LAK calculations performed in VASP provide the densities of states near the Fermi level of the 9 crystals of four elements collected here. Prior to these calculations, all structures were relaxed with r2SCAN. Of the quantities in the table, the mean atomic mass alone is fixed by the formula and is not a calculated result.

```
crystal             DOS within 0.2 eV of the Fermi level (states/eV per atom)  mean atomic mass (u)
Nb2VCN2 (Amm2)                                                          0.497                 46.13
Ni3CuAg2Sn2 (Pmm2)                                                      0.489                 86.60
TaNbCN (Pm)                                                             0.489                 74.97
Zr2TiVSi4 (Pmm2)                                                        0.450                 49.20
NbW2CN2 (Amm2)                                                          0.344                 83.44
TiMo3CN3 (P3m1)                                                         0.308                 48.72
ScNbCS (R3m)                                                            0.263                 45.48
Li2MoGeS6 (R-3)                                                         0.118                 37.48
Sr2NbFeO6 (P4/mmm)                                                      0.100                 42.00
```

Mean atomic mass and density of states near the Fermi level are positively correlated in this set: crystals whose mean atomic mass is higher mostly have a higher density of states near the Fermi level. One exception concerns NbW2CN2 and Nb2VCN2. The mean atomic mass is higher for NbW2CN2 (83.44 u) than for Nb2VCN2 (46.13 u), whereas the density of states near the Fermi level is lower for NbW2CN2 (0.344 states/eV per atom) than for Nb2VCN2 (0.497 states/eV per atom). Nb2VCN2 and ScNbCS have nearly the same mean atomic mass (46.13 u and 45.48 u) but clearly different densities of states near the Fermi level (0.497 states/eV per atom and 0.263 states/eV per atom).